The following table presents calculated values of the electron affinity, ionisation energy, minimum direct gap and mean nearest-neighbour distance for 9 films with (001) faces. The calculations were performed in GPAW 26.7.0 with r2SCAN.

```
crystal	crystal structure	film	electron affinity (eV)	ionisation energy (eV)	minimum direct gap (eV)	mean nearest-neighbour distance (Å)
BaS(001)	rock salt	16.1 Å	1.953	4.381	2.4	3.17
BaO2(001)	I4/mmm	13.5 Å	1.840	4.576	2.7	1.89
MgSe(001)	rock salt	13.6 Å	3.036	5.548	2.9	2.69
CsI(001)	rock salt	11.7 Å	1.123	5.667	4.5	3.87
MgS(001)	rock salt	10.4 Å	2.200	5.814	4.0	2.56
CsRb2I3(001)	–	12 Å, Rb at the surface	1.499	5.827	4.4	3.76
AlGaS3(001)	C2/m	13.5 Å	4.996	6.791	1.9	2.27
LiBr(001)	rock salt	16.5 Å	1.207	6.943	5.8	2.69
MgC2(001)	I4/mmm	14.1 Å	4.522	6.990	2.7	1.57
```

As a general tendency, rather than a rule, the crystals with a larger electron affinity are those with a smaller minimum direct gap. Compared with BaS(001), MgSe(001) has the larger electron affinity (3.036 eV against 1.953 eV) and nevertheless the larger minimum direct gap (2.9 eV against 2.4 eV), contrary to the tendency. The same irregularity appears for MgS(001) relative to BaO2(001). Here MgS(001) has the larger electron affinity of the two, with 2.200 eV against 1.840 eV, and yet its minimum direct gap is larger, amounting to 4.0 eV as against 2.7 eV for BaO2(001). Among these crystals, the minimum direct gap is largest for LiBr(001) (5.8 eV) and smallest for AlGaS3(001) (1.9 eV).